This table collects calculated density, bulk modulus and Young's modulus for 9 crystals of space group Cm. The calculations were carried out in UPET with PET-OMAD-S+D3(BJ). The mean atomic mass in the table is not a calculated result, as it follows directly from the chemical formula.

```
crystal     mean atomic mass (u)  density (g/cm³)  bulk modulus (GPa)  Young's modulus (GPa)
Be2BrCl3                    34.0              2.6                  13                     19
AlGa3InN5                   42.1              6.8                 186                    253
AlGaInN3                    42.3              5.8                 174                    210
Al5GaSb2P4                  47.7              3.6                  73                     88
AlGaInP3                    50.7              4.0                  80                     97
Al3GaTeSe3                  64.4              4.4                  35                     51
K4I2BrCl                    65.7              3.1                  17                     20
AlGaInAs3                   72.7              5.1                  66                     80
AlGaInSb3                   96.1              5.4                  52                     62
```

Looking at the bulk modulus, the two ends of the range are AlGa3InN5 at 186 GPa and Be2BrCl3 at 13 GPa. If the table is arranged by Young's modulus, it is also arranged by bulk modulus, since the two orders match completely. The series AlGaInN3 174 GPa, AlGaInP3 80 GPa, AlGaInAs3 66 GPa, AlGaInSb3 52 GPa replaces one element by the next one down the same group, and the bulk modulus decreases every time.